Calculated band gap and surface energy of films that contain arsenic

For 11 films that contain arsenic, this entry gives band gap and surface energy as obtained from PBEsol calculations in VASP 6.6.1.

```
crystal	crystal structure	film	band gap (eV)	surface energy (J/m²)
Al2SbAs(11-20)	R3m	6.3 Å	0.00	0.696
TaAs(110)	I4_1md	3.6 Å	0.00	2.008
In5Sb2As3(11-20)	R3m	6.6 Å	0.27	0.492
Ga2InAs2P(100)	Imm2	4.1 Å	1.61	0.554
Ga5InAs6(10-10)	P31m	6.1 Å	0.88	0.609
NbAs(100)	I4_1md	6.9 Å	0.00	2.471
MnCrAs2(010)	Pmc2_1	18.2 Å	0.00	2.288
LaNi2As2(101)	I4/mmm	7.6 Å	0.00	1.137
AlInSbAs(11-20)	R3m	3.9 Å	0.94	0.362
Al2B2SbAs3(010)	Cm	9.3 Å	0.38	0.646
AlCdAsSe(11-20)	R3m	4.1 Å	2.25	0.442
```

The surface energy and the band gap mostly move in opposite directions in this table. Ga5InAs6(10-10) runs against this tendency: its surface energy of 0.609 J/m² is higher than that of In5Sb2As3(11-20) (0.492 J/m²), yet its band gap, 0.88 eV, is larger than the 0.27 eV of In5Sb2As3(11-20). Averaged over the 4 crystals that contain indium, the surface energy is 0.504 J/m², against 1.384 J/m² for the rest. NbAs(100) shows the highest surface energy in the table (2.471 J/m²), while AlInSbAs(11-20) shows the lowest (0.362 J/m²).